## Calculated band gaps of crystals of three elements

For 13 crystals of three elements, the band gaps were calculated with HSE06, using VASP 6.6.1, and are collected in the table below. The structures used here come from an earlier relaxation with PBEsol. Of the listed quantities, the mean atomic mass is the one that does not depend on the calculations, since the formula determines it.

```
crystal                mean atomic mass (u)  band gap (eV)
CsCuCl3 (P6_3/mmc)                       61            0.0
V4FeS8 (F-43m)                           40            0.0
Co3InN (Pm-3m)                           61            0.0
Sc5GaN6 (P4/mmm)                         32            1.1
ZrCoSb (half-Heusler)                    91            1.6
Y5AlN6 (P-6m2)                           46            1.9
Al2CS (P3m1)                             25            2.5
TaSbO5 (Amm2)                            55            2.8
TiSnO4 (Cmmm)                            38            3.3
KLiTe (P4/nmm)                           58            3.4
SrTiO3 (R3c)                             37            3.6
CsNaI2 (P4/mmm)                         102            4.1
ZrHfO4 (Pban)                            56            5.9
```

The 4 crystals that contain oxygen have a mean band gap of 3.9 eV. For the others, the mean is 1.6 eV. Comparing the band gap with the mean atomic mass, no clear pattern appears in these data.